# Effective hole mass and effective electron mass of crystals that contain sulfur

Using GPAW with WC, the effective hole mass and effective electron mass were calculated for 10 crystals that contain sulfur. The table below shows what came out. The atomic positions and cell shapes come from an earlier relaxation with PBEsol. The mean atomic mass is not a result of the calculations. It follows directly from the chemical formula.

```
crystal,hole mass (mₑ),electron mass (mₑ),mean atomic mass (u)
Cd4HgS5 (Imm2),0.2,0.1,81.1
Zn2HgS3 (P3m1),0.3,0.1,71.3
Cd6SeS5 (P3m1),0.3,0.1,76.1
Zn6TeS5 (P31m),0.4,0.2,56.7
LiIn2AgS4 (I-4),0.5,0.2,59.1
GaInS2 (Pmn2_1),0.5,0.3,62.2
Zn2Pb2SeS3 (P3m1),0.5,0.4,90.0
Si2SnPbS6 (R3),0.5,0.7,57.4
Mg3Cd3SeS5 (P3m1),0.5,0.2,54.1
Cu3TeS3Cl (R3m),0.8,0.6,56.2
```

There is a tendency in the table: where the effective electron mass is larger, the effective hole mass is usually larger as well. It is a tendency, not a strict law, so some crystals may not follow it. Si2SnPbS6 does not follow this pattern. Its effective electron mass of 0.7 mₑ is larger than the 0.6 mₑ of Cu3TeS3Cl, yet its effective hole mass, 0.5 mₑ, is smaller than that of Cu3TeS3Cl (0.8 mₑ). The 3 crystals that contain cadmium have a mean effective electron mass of 0.1 mₑ, while the rest have a mean of 0.4 mₑ. These results say nothing about whether each crystal can be made in practice. A few of them exist only on paper.